## Minimum direct gap, ionisation energy and electron affinity across films with (100) faces

The table lists the minimum direct gap, ionisation energy and electron affinity of 17 films with (100) faces. All values were calculated with PBEsol+D3(BJ) in SIESTA 5.4.2. The structures come from an earlier relaxation with PBEsol.

| crystal | crystal structure | film | minimum direct gap (eV) | ionisation energy (eV) | electron affinity (eV) |
|---|---|---|---|---|---|
| Al2O3(100) | C2/m | 5.8 Å | 4.2 | 7.1 | 2.972 |
| Ga2O3(100) | C2/m | 6.0 Å | 2.2 | 7.1 | 4.908 |
| MgGeO3(100) | Pnma | 10.3 Å | 2.1 | 6.3 | 4.263 |
| GaInP2(100) | Pmn2_1 | 4.0 Å | 1.9 | 5.5 | 3.637 |
| Ag2GeS3(100) | Cmc2_1 | 5.8 Å | 1.6 | 5.7 | 4.122 |
| AlGa2Sb3(100) | Imm2 | 4.3 Å | 1.4 | 4.8 | 3.629 |
| Al3GaInAs5(100) | Imm2 | 8.1 Å | 1.4 | 5.0 | 4.100 |
| GaIn2P3(100) | I-4m2 | 10.1 Å | 1.3 | 5.0 | 4.135 |
| Al3SbAs2(100) | Imm2 | 8.3 Å | 1.2 | 5.1 | 4.106 |
| SnO2(100) | I4/m | 10.7 Å | 1.2 | 7.2 | 6.364 |
| ZnHgSe2(100) | – | 11 Å, Se at the surface | 1.1 | 5.4 | 4.321 |
| NaAgO2(100) | C2/m | 11.2 Å | 0.9 | 5.5 | 4.903 |
| AgAuTe(100) | Cmcm | 6.6 Å | 0.9 | 4.8 | 3.975 |
| Ga3As2P(100) | Pmn2_1 | 5.9 Å | 0.8 | 5.1 | 4.837 |
| Zn3Hg3Te2Se4(100) | – | 11 Å, Te at the surface | 0.7 | 4.8 | 4.126 |
| Ga2InSb2P(100) | I-4m2 | 4.3 Å | 0.4 | 4.5 | 4.049 |
| KCuS2(100) | Cmcm | 8.1 Å | 0.3 | 4.6 | 4.372 |

By minimum direct gap, Al2O3(100) comes out on top with 4.2 eV and KCuS2(100) at the bottom with 0.3 eV. On the whole, the minimum direct gap and the ionisation energy rise together, though not in every case. The tendency does not hold for AlGa2Sb3(100) and NaAgO2(100). With 1.4 eV, AlGa2Sb3(100) has a larger minimum direct gap than NaAgO2(100) (0.9 eV), while its ionisation energy, 4.8 eV, is lower than that of NaAgO2(100) (5.5 eV). The 5 crystals that contain oxygen have a mean minimum direct gap of 2.1 eV, the rest one of 1.1 eV.